## Table of distance to the site's neighbours and change in volume per atom for point defects in crystals that contain oxygen

The table below gives the distance to the site's neighbours and change in volume per atom of 12 point defects in crystals that contain oxygen, calculated with PET-OMat-S in UPET 0.3.1.

```
crystal   crystal structure                      defect  mean distance to neighbours (Å)  change in volume (%)
SrNi4O8                R-3m                      25% Co                             1.88                 -2.18
Na3BrO                Pm-3m                       25% S                             3.14                 -1.42
ScAl3O6                  R3  Ti-doped, cell of 40 atoms                             2.05                 -0.76
HgWTeO6             P-42_1m  Bi-doped, cell of 36 atoms                             2.32                  0.06
In2Si2O7               C2/m                     4.76% N                             1.68                  0.42
LaYO3                    Cm                     5.56% N                             2.35                  0.70
MgZnO2                P-4m2  Ga-doped, cell of 32 atoms                             1.91                  0.71
TiO               NiAs type  Nb-doped, cell of 36 atoms                             2.23                  0.86
BiSbO4                 C2/c                      25% Pb                             2.31                  1.04
Y2Si2O7                C2/m  Ga-doped, cell of 33 atoms                             1.83                  2.25
LuYO3                 P-3m1  Sr-doped, cell of 30 atoms                             2.55                  3.24
PbO2                   Pnma                     12.5% S                             2.77                 18.04
```

Of all the crystals listed, PbO2 with 12.5% S has the largest change in volume per atom (18.04 %) and SrNi4O8 with 25% Co the smallest (-2.18 %). Knowing the change in volume per atom of a crystal here tells you little about its distance to the site's neighbours.